# Mean nearest-neighbour distance and formation energy of crystals of four elements

The mean nearest-neighbour distance and formation energy shown here were obtained from PBE calculations in GPAW 26.7.0 for 12 crystals of four elements. No calculation was needed for the mean atomic mass, as it was obtained from the formula of each crystal.

```
crystal     structure  mean nearest-neighbour distance (Å)  formation energy (eV/atom)  mean atomic mass (u)
AlInCO         P6_3mc                                1.995                       −0.61                 42.45
MgCuNCl         I-4m2                                2.129                       −0.17                 34.33
Ba2ZrTiO6        P4mm                                2.157                       −3.16                 50.97
Ga2Fe3Co3C       P4mm                                2.183                       −0.11                 55.09
Zr2TaNbN4       P-6m2                                2.230                       −1.39                 64.04
Al8CoCuRh2       Cmmm                                2.504                       −0.45                 45.35
HfVAsP           Imm2                                2.533                       −0.75                 83.83
AlGaIn2As4         Pm                                2.537                       −0.30                 78.25
ScVSiGe            Pm                                2.542                       −0.52                 49.15
AlGa2Sb2As       Imm2                                2.603                       −0.23                 80.81
Na2Ag2TeSe       P4mm                                2.933                       −0.57                 78.05
CdSnTeSe       P4/mmm                                3.011                       −0.35                109.42
```

I found that a larger mean nearest-neighbour distance usually went together with a higher mean atomic mass. ScVSiGe and Zr2TaNbN4 went against this. With 2.542 Å, ScVSiGe had a larger mean nearest-neighbour distance than Zr2TaNbN4, which had 2.230 Å. Even so, the mean atomic mass of ScVSiGe, 49.15 u, was lower than that of Zr2TaNbN4, 64.04 u. The largest mean nearest-neighbour distance in the table was found for CdSnTeSe, at 3.011 Å, while the smallest mean nearest-neighbour distance was that of AlInCO, at 1.995 Å.